Here are 12 crystals that contain yttrium. The columns show minimum direct gaps. These are calculated values. The method is PBEsol, and the program is FLEUR. The crystal structures were relaxed beforehand with PBE. The mean atomic mass is known from the formula alone. The calculations do not produce it.

| crystal | structure | minimum direct gap (eV) | mean atomic mass (u) |
|---|---|---|---|
| YCoO3 | Pnma | 0.3 | 39.2 |
| Y9Sc2InN12 | C2/m | 1.0 | 48.9 |
| YAl2N3 | P-3m1 | 1.4 | 30.8 |
| LaYCr2O6 | R3 | 1.4 | 42.8 |
| YSc2GaN4 | R3m | 1.4 | 38.1 |
| YSc2In2N5 | C2/m | 1.5 | 47.8 |
| YSc2InN4 | R3m | 1.5 | 43.7 |
| YCuS2 | I-42d | 1.6 | 54.1 |
| YSc2In2N5 | R-3m | 1.8 | 47.8 |
| YAl2GaN4 | Cmmm | 2.0 | 33.6 |
| LuYAl2O6 | I-42m | 3.8 | 41.4 |
| YAlO3 | R-3c | 5.0 | 32.8 |

YAlO3 has the largest minimum direct gap in the table, at 5.0 eV. YCoO3 has the smallest, at 0.3 eV. There is no clear trend between the minimum direct gap and the mean atomic mass. High and low values are mixed. Group the crystals by whether they contain aluminium. The 4 that do average 3.0 eV in minimum direct gap. The others average 1.3 eV.